Below are 12 crystals of space group P-43m with their lattice parameter a and density. All values were calculated with PW91 using GPAW 26.7.0.

| crystal | a (Å) | density (g/cm³) |
|---|---|---|
| Si3Ge5 | 5.64 | 4.1 |
| K4SnS4 | 6.57 | 2.4 |
| SiGe4Sn3 | 6.05 | 5.1 |
| Si4GeC3 | 4.70 | 3.5 |
| GaAl3As4 | 5.74 | 4.0 |
| AlIn3As4 | 6.06 | 5.0 |
| K4SnTe4 | 7.28 | 3.4 |
| Si3Ge4Sn | 5.75 | 4.3 |
| In4SbAs3 | 6.28 | 5.4 |
| Ga3AlAs4 | 5.75 | 4.7 |
| Al3InAs4 | 5.83 | 4.1 |
| Si4Ge3C | 5.30 | 3.8 |

Sorting by lattice parameter a does not bring the density into any clear order.